### Crystals of space group P4/mmm that contain molybdenum and their calculated Fermi velocity, density of states near the Fermi level, density and maximum zone-centre phonon frequency without LO shift

The table lists the Fermi velocity, density of states near the Fermi level, density and maximum zone-centre phonon frequency without LO shift of 8 crystals of space group P4/mmm that contain molybdenum. All values were calculated with LDA in VASP 6.6.1.

| crystal | mean Fermi velocity (×10⁵ m/s) | DOS within 0.2 eV of the Fermi level (states/eV per atom) | density (g/cm³) | max. phonon at Γ, no LO shift (cm⁻¹) |
|---|---|---|---|---|
| Rh2WMo | 7.3 | 0.47 | 14.30 | 228 |
| RuMo | 6.2 | 1.04 | 11.59 | 217 |
| CuMo | 5.8 | 0.65 | 10.13 | 263 |
| VMoC2 | 5.7 | 0.53 | 7.56 | 633 |
| Ta3Mo | 5.6 | 1.10 | 15.90 | 206 |
| Ru2WMo | 5.4 | 0.99 | 14.09 | 221 |
| PtMo | 4.6 | 0.87 | 16.44 | 193 |
| Pt2WMo | 4.3 | 0.84 | 18.80 | 227 |

The maximum zone-centre phonon frequency without LO shift ranges from 193 cm⁻¹ for PtMo to 633 cm⁻¹ for VMoC2. Where the maximum zone-centre phonon frequency without LO shift is higher, the density of states near the Fermi level is usually lower.

Compare RuMo with PtMo. The maximum zone-centre phonon frequency without LO shift is higher for RuMo (217 cm⁻¹ against 193 cm⁻¹). The density of states near the Fermi level is higher for RuMo (1.04 states/eV per atom against 0.87 states/eV per atom). This runs against the tendency. The maximum zone-centre phonon frequency without LO shift is almost equal for Rh2WMo (228 cm⁻¹) and Pt2WMo (227 cm⁻¹). The density of states near the Fermi level is not. It is 0.47 states/eV per atom for Rh2WMo and 0.84 states/eV per atom for Pt2WMo.